This table lists the bulk modulus, formation energy and shear modulus of 6 crystals that contain silicon. All values were calculated with PET-MAD-S 1.6 in UPET.

```
crystal             bulk modulus (GPa)  formation energy (eV/atom)  shear modulus (GPa)
SiSn2Pb5 (P3m1)                  36.35                      0.2388                13.81
Si5Ge8Pb3 (Pmm2)                 61.26                      0.1608                32.35
LaZn3Si2 (P6/mmm)                85.08                     -0.2108                27.69
Si2C (Cm)                       144.93                      0.2142                98.30
Nb2CuAuSi4 (P-4m2)              145.95                     -0.3595                81.06
ZnSiN2 (R-3m)                   249.26                     -0.5031               116.23
```

SiSn2Pb5 has the highest formation energy in the table, at 0.2388 eV/atom. The lowest formation energy belongs to ZnSiN2, at -0.5031 eV/atom. The bulk modulus and the formation energy mostly move in opposite directions: a higher bulk modulus usually comes with a lower formation energy. Si2C and Si5Ge8Pb3 go against this tendency. Si2C has the higher bulk modulus of the two (144.93 GPa against 61.26 GPa), yet its formation energy (0.2142 eV/atom) is higher than that of Si5Ge8Pb3 (0.1608 eV/atom). Si2C (144.93 GPa) and Nb2CuAuSi4 (145.95 GPa) are close in bulk modulus, but their formation energies differ clearly, at 0.2142 eV/atom and -0.3595 eV/atom.